This table gives the elastic constant C44 and band gap of 8 crystals with the half-Heusler structure. Every value was computed with PBEsol using VASP. As a rule, band gaps from PBEsol fall below measured values.

| crystal | C44 (GPa) | band gap (eV) |
|---|---|---|
| GdNiBi | 42.1 | 0.21 |
| AlGaCo | 48.8 | 0.00 |
| PtRhSi | 57.5 | 0.00 |
| LuPtSb | 59.2 | 0.00 |
| ZrAlAu | 65.7 | 0.45 |
| TaTlPt | 66.0 | 1.00 |
| HfAlAu | 75.2 | 0.66 |
| TiNiSi | 109.1 | 0.76 |

As a rule, though not always, the entries with a higher elastic constant C44 also show a larger band gap. Consider PtRhSi and GdNiBi. Although the elastic constant C44 of PtRhSi is higher (57.5 GPa against 42.1 GPa), its band gap is smaller: 0.00 eV against 0.21 eV.